**Computed volume per atom and Poisson's ratio across crystals of space group P3m1**

For this exercise we computed the volume per atom and Poisson's ratio of 6 crystals of space group P3m1 with PET-OMat-S, using UPET, and collected the results in the following table.

| crystal | volume per atom (Å³) | Poisson's ratio |
|---|---|---|
| FeCo3Ni2 | 10.854 | 0.260 |
| FeCoNi9Pt | 11.341 | 0.293 |
| V3WSi2C2 | 11.772 | 0.261 |
| Al3P2N | 17.192 | 0.295 |
| Mg2Cu4Te3S3 | 23.250 | 0.413 |
| Cd6Te3Se2S | 32.377 | 0.341 |

On the whole, the Poisson's ratio rises along with the volume per atom: where the volume per atom is larger, the Poisson's ratio is usually higher too. You can see an exception in V3WSi2C2 and FeCoNi9Pt: V3WSi2C2 has the larger volume per atom of the two, 11.772 Å³ compared with 11.341 Å³, and still its Poisson's ratio (0.261) is lower than that of FeCoNi9Pt (0.293). As for the Poisson's ratio, the two ends of the range are marked by Mg2Cu4Te3S3 with 0.413 and by FeCo3Ni2 with 0.260.